The table below gives the minimum direct gaps of 7 crystals that contain oxygen, calculated with PBE0@PBE in GPAW 26.7.0. All structures had first been relaxed with PBEsol, and the calculations were made on those. The mean atomic mass is simply derived from the formula and is not a calculated result.

```
crystal              minimum direct gap (eV)  mean atomic mass (u)
AlNO4 (P3_221)                         8.707                  17.5
TaGaO4 (I4_1/amd)                      6.474                  52.4
AlInO3 (R3)                            4.940                  38.0
Na2O (antifluorite)                    4.184                  20.7
Zn3Sb2O8 (P2_1/c)                      3.683                  43.7
WSb2O6 (Aea2)                          2.984                  58.2
Rb2Sn2O3 (R-3m)                        2.341                  65.2
```

The minimum direct gap is largest for AlNO4 and smallest for Rb2Sn2O3, at 8.707 eV and 2.341 eV. Crystals with a higher mean atomic mass tend, on the whole, to have a smaller minimum direct gap. For TaGaO4 and Na2O the tendency is reversed. The mean atomic mass is 52.4 u for TaGaO4 and 20.7 u for Na2O, while the minimum direct gap is 6.474 eV and 4.184 eV, so that the minimum direct gap of TaGaO4 is larger despite its higher mean atomic mass.